**Calculated mean nearest-neighbour distance, minimum direct gap and density for crystals that contain gallium**

The table lists mean nearest-neighbour distance, minimum direct gap and density for 11 crystals that contain gallium, calculated with LDA in VASP. Unlike the other columns, mean atomic mass follows directly from the formula.

```json
[
  {"crystal": "Al5GaN6 (P31m)", "mean nearest-neighbour distance (Å)": 1.88, "minimum direct gap (eV)": 3.958, "mean atomic mass (u)": 24.1, "density (g/cm³)": 3.8},
  {"crystal": "GaBN2 (P-62m)", "mean nearest-neighbour distance (Å)": 1.55, "minimum direct gap (eV)": 2.199, "mean atomic mass (u)": 27.1, "density (g/cm³)": 4.1},
  {"crystal": "Al2Ga2Se3S (P3m1)", "mean nearest-neighbour distance (Å)": 2.40, "minimum direct gap (eV)": 1.520, "mean atomic mass (u)": 57.8, "density (g/cm³)": 4.2},
  {"crystal": "Sc2Al3GaN6 (P3m1)", "mean nearest-neighbour distance (Å)": 2.08, "minimum direct gap (eV)": 1.773, "mean atomic mass (u)": 27.1, "density (g/cm³)": 4.9},
  {"crystal": "Al2Ga2InAs5 (R3m)", "mean nearest-neighbour distance (Å)": 2.45, "minimum direct gap (eV)": 0.225, "mean atomic mass (u)": 68.3, "density (g/cm³)": 4.9},
  {"crystal": "Ga5As3P2 (I-4m2)", "mean nearest-neighbour distance (Å)": 2.38, "minimum direct gap (eV)": 1.001, "mean atomic mass (u)": 63.5, "density (g/cm³)": 5.0},
  {"crystal": "Ga6As5P (P3m1)", "mean nearest-neighbour distance (Å)": 2.40, "minimum direct gap (eV)": 0.672, "mean atomic mass (u)": 68.7, "density (g/cm³)": 5.3},
  {"crystal": "Ga3AlN4 (Pm)", "mean nearest-neighbour distance (Å)": 1.90, "minimum direct gap (eV)": 2.604, "mean atomic mass (u)": 36.5, "density (g/cm³)": 5.6},
  {"crystal": "TaNbGa2O8 (I-4m2)", "mean nearest-neighbour distance (Å)": 1.83, "minimum direct gap (eV)": 3.277, "mean atomic mass (u)": 45.1, "density (g/cm³)": 6.9},
  {"crystal": "Ba2GaInO4F2 (I4/mmm)", "mean nearest-neighbour distance (Å)": 2.14, "minimum direct gap (eV)": 1.421, "mean atomic mass (u)": 56.1, "density (g/cm³)": 6.9},
  {"crystal": "AlGa2Ag3O6 (C2/m)", "mean nearest-neighbour distance (Å)": 1.96, "minimum direct gap (eV)": 1.295, "mean atomic mass (u)": 48.8, "density (g/cm³)": 7.2}
]
```

The mean nearest-neighbour distance is largest for Al2Ga2InAs5 at 2.45 Å and smallest for GaBN2 at 1.55 Å. Where the mean atomic mass is higher, the mean nearest-neighbour distance is usually larger too. Counterexample: TaNbGa2O8, mean atomic mass 45.1 u, mean nearest-neighbour distance 1.83 Å, against Sc2Al3GaN6, mean atomic mass 27.1 u, mean nearest-neighbour distance 2.08 Å. The mean atomic mass is higher for TaNbGa2O8, the mean nearest-neighbour distance smaller. These results say nothing about whether each crystal can be made. Some exist only on paper so far.